Calculated defect formation energy and gap between filled and empty levels of point defects in crystals that contain oxygen

Calculations with PBEsol, carried out in Quantum ESPRESSO, provide the defect formation energy and gap between filled and empty levels of the 15 point defects in crystals that contain oxygen listed in the table below.

| crystal | crystal structure | defect | defect formation energy (eV) | gap between filled and empty levels (eV) |
|---|---|---|---|---|
| Zr2HfTiO8 | I-4 | Ti-on-Zr antisite (8-fold site), cell of 24 atoms | 2.3 | 2.42 |
| Mg4Zn3O7 | Cm | O vacancy (site 1 of 7), cell of 27 atoms | 4.5 | 1.80 |
| ZrTiPb2O6 | Pmm2 | O interstitial, cell of 31 atoms | 0.7 | 1.55 |
| ZnSiO3 | R32 | Si-on-Zn antisite, cell of 40 atoms | 1.8 | 1.55 |
| Mg2Ga3InO8 | R-3m | O vacancy (next to 2 Ga, 1 In and 1 Mg), cell of 27 atoms | 4.8 | 1.42 |
| GeSn3O8 | Cmmm | O vacancy (site 2 of 3), cell of 23 atoms | 3.7 | 1.29 |
| LiNO3 | R-3c | N vacancy, cell of 39 atoms | 3.1 | 1.08 |
| MgZnCd2O4 | R3m | Mg-on-Cd antisite (site 2 of 2), cell of 32 atoms | -3.4 | 0.41 |
| ZrHf2TiO8 | Pm | Zr interstitial, cell of 25 atoms | 2.6 | 0.18 |
| MgGeO3 | R-3 | Mg vacancy, cell of 39 atoms | 9.1 | 0.02 |
| HfTiGe2O8 | Immm | O vacancy (next to 2 Ge and 1 Ti), cell of 35 atoms | 4.4 | 0.00 |
| WO3 | P4/nmm | Cu interstitial, cell of 33 atoms | 1.5 | 0.00 |
| CaLi2SiO4 | I-42m | Ca vacancy, cell of 31 atoms | 9.3 | 0.00 |
| ZrTi2Pb3O9 | Cm | Zr-on-Pb antisite (5-fold site), cell of 30 atoms | -2.3 | 0.00 |
| NaAgO | I4/mmm | Li interstitial, cell of 37 atoms | -1.1 | 0.00 |

The defect formation energy does not appear to follow the gap between filled and empty levels in any consistent way across this set of crystals. A mean defect formation energy of 5.7 eV is found for the 3 crystals that contain germanium, compared with 2.0 eV for the rest of the table. The defect energies refer to neutral defects, with atoms exchanged with the pure elements.